All 10 films that contain germanium in the table were run with LDA in VASP, and the columns give electron affinity, ionisation energy, mean nearest-neighbour distance and band gap.

```
crystal	crystal structure	film	electron affinity (eV)	ionisation energy (eV)	mean nearest-neighbour distance (Å)	band gap (eV)
HfGeO4(100)	Cmmm	12.9 Å	6.912	8.2	1.89	1.275
SiGeSnN4(010)	P2_1/m	7.8 Å	5.705	5.9	1.77	0.203
SiGeO4(100)	P-42_1m	8.5 Å	5.617	8.7	1.76	3.095
GeO2(0001)	P3_221	11.3 Å	5.528	8.5	1.74	2.989
Ge3S2O4(101)	–	7 Å, S at the surface	5.314	6.4	1.94	1.089
Ge3Se2O4(101)	–	7 Å, Se at the surface	4.836	5.4	1.97	0.602
Sc2GeTe2Se2(100)	Imm2	8.3 Å	4.342	4.7	2.64	0.336
GeSn2C(11-20)	R3m	3.9 Å	4.286	4.8	2.20	0.485
MgGeN2(100)	Pna2_1	5.5 Å	3.663	5.2	1.81	1.524
Mg4SiGe(101)	P4/mmm	14.5 Å	3.146	3.4	2.69	0.302
```

By and large, the ionisation energy is lower for crystals whose mean nearest-neighbour distance is larger. Not every crystal follows the trend. For HfGeO4(100) the mean nearest-neighbour distance is 1.89 Å, larger than the 1.77 Å of SiGeSnN4(010), and still its ionisation energy (8.2 eV) is higher than that of SiGeSnN4(010) (5.9 eV). For the 5 entries that contain oxygen, the mean ionisation energy comes to 7.4 eV. The remaining crystals average 4.8 eV.